Formation energies across crystals of space group Pmm2 that contain sulfur

The table lists the formation energies of 8 crystals of space group Pmm2 that contain sulfur, calculated with PBE+D3(BJ) in VASP. The mean atomic mass is not a result of the calculations but follows from the formula.

| crystal | formation energy (eV/atom) | mean atomic mass (u) |
|---|---|---|
| TaWSn2S8 | −0.511 | 71.56 |
| NbMoSn2S8 | −0.521 | 56.90 |
| Nb2WSnSe4S4 | −0.641 | 77.71 |
| Mo3SnS8 | −0.665 | 55.25 |
| NbW2MoS8 | −1.013 | 67.75 |
| ZrMo3S8 | −1.045 | 52.96 |
| ZrTaW2S8 | −1.068 | 74.69 |
| Ta3NbS8 | −1.174 | 74.35 |

The formation energy peaks at −0.511 eV/atom for TaWSn2S8 and bottoms out at −1.174 eV/atom for Ta3NbS8. The table reveals no clear link between the formation energy and the mean atomic mass. The 4 crystals that contain tin have a mean formation energy of −0.585 eV/atom, the others one of −1.075 eV/atom.